**Distance to the site's neighbours, change in volume per atom and substitution energy in hafnium-doped crystals**

Here we collect the distance to the site's neighbours, change in volume per atom and substitution energy of 12 hafnium-doped crystals. The values come from calculations with PET-MAD-S 1.6, run in UPET 0.3.1.

```
crystal    crystal structure                                                             defect  mean distance to neighbours (Å)  change in volume (%)  substitution energy (eV)
Ca4InBi                 P4mm                                         Hf-doped, cell of 24 atoms                             3.66                -3.620                      2.22
CaPt2            cubic Laves                                         Hf-doped, cell of 24 atoms                             3.16                -1.464                      0.84
Ta2NbIr              Heusler                                         Hf-doped, cell of 32 atoms                             2.83                 0.424                      0.74
Sc5Si3              P6_3/mcm                                         Hf-doped, cell of 48 atoms                             2.83                -0.254                      0.27
ScOs2               P6_3/mmc                                         Hf-doped, cell of 36 atoms                             3.07                 0.072                      0.01
ZrTiTa2N4               Pmm2  Hf-doped, −1% biaxial strain in the (001) plane, cell of 32 atoms                             2.21                -0.186                     -0.07
Ti3Se4                P6_3/m                                         Hf-doped, cell of 28 atoms                             2.65                 1.333                     -0.11
ZrWCO                    R3m                                         Hf-doped, cell of 28 atoms                             2.23                -0.824                     -0.20
YSc2InN4               I-4m2                                         Hf-doped, cell of 32 atoms                             2.25                 0.275                     -0.24
Ta3Pb                  Pm-3n                                         Hf-doped, cell of 32 atoms                             3.13                 0.565                     -0.33
WMo7                   Im-3m                                         Hf-doped, cell of 32 atoms                             2.79                 0.425                     -0.60
MoP                  WC type                                         Hf-doped, cell of 36 atoms                             2.51                 0.995                     -0.86
```

In this table, the substitution energy of Hf-doped Ca4InBi is the highest, at 2.22 eV. That of Hf-doped MoP is the lowest, at -0.86 eV. The change in volume per atom tends to fall as the substitution energy rises. When the substitution energy is higher, the change in volume per atom is mostly smaller. Hf-doped Ta2NbIr and Hf-doped ZrWCO go against this trend. Hf-doped Ta2NbIr has the higher substitution energy of the two, 0.74 eV against -0.20 eV. Yet its change in volume per atom is larger: 0.424 % against -0.824 %.

All defects are neutral, and their energies refer to exchange of atoms with the pure elements.